## Results for films with (110) faces: density of states near the Fermi level and maximum atomic spin moment

Listed below are 16 films with (110) faces with their density of states near the Fermi level and maximum atomic spin moment. All values were calculated with PBEsol in Quantum ESPRESSO 7.5.

```
crystal	crystal structure	film	DOS within 0.2 eV of the Fermi level (states/eV per atom)	max. spin moment of an atom (μB)
Ni(110)	–	7 Å, Ni at the surface	1.776	0.80
NiPt(110)	–	8 Å, Pt at the surface	1.605	0.82
FeCo4(110)	I4/mmm	5.2 Å	1.252	2.84
CoNiCu(110)	Imm2	10.1 Å	1.090	1.81
Mn2AuIr(110)	P4/mmm	7.9 Å	1.083	3.82
Fe2CoNi2(110)	I4mm	6.9 Å	1.068	2.92
TiCo2Sn(110)	Heusler	4.2 Å	1.042	0.00
Fe3Pd(110)	Fm-3m	8.3 Å	0.926	2.95
Co5W4Si6(110)	–	9 Å, W at the surface	0.885	0.10
VAlFeCo(110)	F-43m	8.0 Å	0.805	0.71
CoCuAg2(110)	P4mm	7.7 Å	0.766	1.81
CoCu3(110)	P4/mmm	7.0 Å	0.726	1.85
Mn2IrGe(110)	F-43m	4.1 Å	0.697	3.70
CoSi(110)	CsCl type	11.7 Å	0.652	0.59
MnCoSb4(110)	P2/m	11.4 Å	0.577	3.02
NbVO4(110)	I4_1md	7.0 Å	0.504	1.01
```

No clear relation between the maximum atomic spin moment and the density of states near the Fermi level can be seen in this table. The density of states near the Fermi level is highest for Ni(110) (1.776 states/eV per atom) and lowest for NbVO4(110) (0.504 states/eV per atom).